### Effective electron mass and band gap of crystals that contain silicon

Effective electron mass and band gap, calculated with PBEsol+D3 in GPAW, for 9 crystals that contain silicon. Values are below. Structures were relaxed beforehand with a different method, PBEsol. The mean atomic mass column comes from the formula, not from the calculations. Band gaps here come from PBEsol+D3. They are usually smaller than measured values.

| crystal | structure | mean atomic mass (u) | electron mass (mₑ) | band gap (eV) |
|---|---|---|---|---|
| SiGeO4 | P2_12_12 | 27.45 | 0.3 | 3.306 |
| ZnSiO3 | R32 | 28.29 | 0.3 | 3.206 |
| CaSi6N8 | Imm2 | 21.38 | 1.4 | 3.101 |
| SnSiO4 | P2_12_12 | 35.13 | 0.3 | 2.483 |
| Si2GeSnO8 | Immm | 31.29 | 0.3 | 2.457 |
| Si2GeSnO8 | Cmm2 | 31.29 | 0.3 | 2.401 |
| SiGe5N8 | R-3m | 35.95 | 0.4 | 2.127 |
| Si3SnSe4S4 | P1 | 53.92 | 0.4 | 1.662 |
| SiSn3Se4S4 | P1 | 69.03 | 0.3 | 1.575 |

Mean atomic mass and band gap tend to move in opposite directions here. There are exceptions. SnSiO4 and Si2GeSnO8 (Cmm2) go against this. Mean atomic mass: 35.13 u for SnSiO4, 31.29 u for Si2GeSnO8 (Cmm2). Band gap: 2.483 eV for SnSiO4, 2.401 eV for Si2GeSnO8 (Cmm2). So SnSiO4 has the higher mean atomic mass but the larger band gap. Mean band gap for the 5 crystals that contain tin: 2.116 eV. For the rest: 2.935 eV.